# Computed values of band gap and density for crystals of the NiAs type

Below are 9 crystals of the NiAs type with their band gap and density. All values are calculated, with PBE in the unnamed code.

| crystal | band gap (eV) | density (g/cm³) |
|---|---|---|
| WC | 0.0 | 15.3 |
| IrO | 0.0 | 14.4 |
| SbAs | 0.0 | 6.5 |
| KI | 3.7 | 3.0 |
| MgW | 0.0 | 10.0 |
| BN | 1.5 | 3.8 |
| AlN | 4.8 | 3.9 |
| KCl | 5.0 | 1.9 |
| KBr | 4.2 | 2.6 |

In the series KCl 5.0 eV, KBr 4.2 eV, KI 3.7 eV, only one element changes, and the band gap decreases at every step. Where the band gap is larger, the density tends to be lower.

The tendency does not hold for AlN and KI. The band gap of AlN is larger (4.8 eV against 3.7 eV), but its density (3.9 g/cm³) is higher than that of KI (3.0 g/cm³). Separating out the 3 crystals that contain potassium gives a mean band gap of 4.3 eV for them and 1.1 eV for the rest. PBE usually gives volumes slightly larger than measured, and so densities slightly too low.